Using GPAW 26.7.0 at the PBE0@PBE level, we obtain the ionisation energy, electron affinity and band gap for 6 films with (110) faces that contain phosphorus. The table below summarizes them. Before these calculations, we relax the crystal structures with PBEsol.

```
crystal	crystal structure	film	ionisation energy (eV)	electron affinity (eV)	band gap (eV)
AlGaInSb2P(110)	C222_1	11.5 Å	5.0	3.06	1.9
ZnSnP2(110)	I-42d	8.0 Å	6.0	3.96	2.0
In2AsP(110)	–	9 Å, P at the surface	5.8	3.69	2.1
GaInP2(110)	Pmn2_1	7.1 Å	5.0	2.88	2.2
InP(110)	zinc blende	10.4 Å	5.9	3.62	2.3
ZnGeP2(110)	I-42d	3.8 Å	6.5	3.79	2.7
```

For the electron affinity, ZnSnP2(110) marks the upper end of the table at 3.96 eV, and GaInP2(110) marks the lower end at 2.88 eV. Crystals with a larger electron affinity mostly have a higher ionisation energy as well. One exception concerns ZnSnP2(110) and ZnGeP2(110): ZnSnP2(110) has the larger electron affinity, 3.96 eV compared with 3.79 eV, but its ionisation energy, 6.0 eV, is lower than the 6.5 eV of ZnGeP2(110).